### Debye temperature and elastic constant C11 for a set of crystals that contain gallium

Listed here are the Debye temperature and elastic constant C11 of 8 crystals that contain gallium, as obtained from PBEsol+D3(BJ) calculations run in GPAW.

| crystal | structure | elastic Debye temperature (K) | C11 (GPa) |
|---|---|---|---|
| GaAl3N4 | P-43m | 795 | 289.3 |
| GaN | zinc blende | 596 | 281.3 |
| GaBP2 | P3m1 | 600 | 215.5 |
| GaBP2 | R3m | 599 | 211.1 |
| GaAs | wurtzite | 328 | 138.3 |
| GaInSe2 | P4/mmm | 230 | 98.4 |
| GaSb | zinc blende | 259 | 87.2 |
| GaBi | zinc blende | 181 | 66.8 |

On the whole, a higher elastic constant C11 goes together with a higher Debye temperature in this table. One exception is GaN. Its elastic constant C11 is higher than that of GaBP2 (P3m1) (281.3 GPa against 215.5 GPa), and still its Debye temperature, at 596 K, is lower than that of GaBP2 (P3m1), at 600 K.